# Surface energy and mean nearest-neighbour distance of films that contain oxygen

This data set holds 7 films that contain oxygen with their surface energy and mean nearest-neighbour distance, all calculated with MACE-MPA-0 using MACE 0.3.16.

```
crystal         crystal structure   film  surface energy (J/m²)  mean nearest-neighbour distance (Å)
SnPb3O6(11-20)                R-3  5.9 Å                   0.42                               2.1181
SiGeO4(010)                    Cc  4.4 Å                   0.47                               1.6616
LaTaO4(001)                P2_1/c  7.6 Å                   0.87                               1.9907
Al2O3(11-20)                  R3m  7.5 Å                   1.42                               1.8025
TiGeO4(100)                Pmn2_1  7.3 Å                   1.56                               1.8343
MgZnO2(11-20)                R-3m  6.1 Å                   1.66                               2.0213
HfO2(001)                  rutile  8.0 Å                   2.04                               2.0104
```

Of all entries, HfO2(001) had the highest surface energy, at 2.04 J/m², and SnPb3O6(11-20) the lowest, at 0.42 J/m². The mean nearest-neighbour distance and the surface energy showed no clear relation in this table.